## Volume per atom, density and lattice parameter c of crystals of space group Pmc2_1 that contain nitrogen

For 6 crystals of space group Pmc2_1 that contain nitrogen, the volume per atom, density and lattice parameter c given here were calculated with PBE, using Quantum ESPRESSO.

```
crystal  volume per atom (Å³)  density (g/cm³)  c (Å)
GaAlN2                   11.2            4.619   5.14
YGaN2                    14.7            5.262   5.28
Ga3AlN4                  11.5            5.281   5.20
InAlN2                   13.1            5.391   5.42
AlIn3N4                  14.5            6.134   5.60
GaInN2                   13.7            6.431   5.51
```

In general, a larger lattice parameter c goes together with a higher density in this set, although the relation is not strict. The tendency does not hold for YGaN2 and Ga3AlN4. With a lattice parameter c of 5.28 Å, YGaN2 exceeds Ga3AlN4 (5.20 Å) in this respect, but its density of 5.262 g/cm³ is lower than that of Ga3AlN4, which is 5.281 g/cm³. The largest lattice parameter c in the table belongs to AlIn3N4 (5.60 Å), the smallest to GaAlN2 (5.14 Å).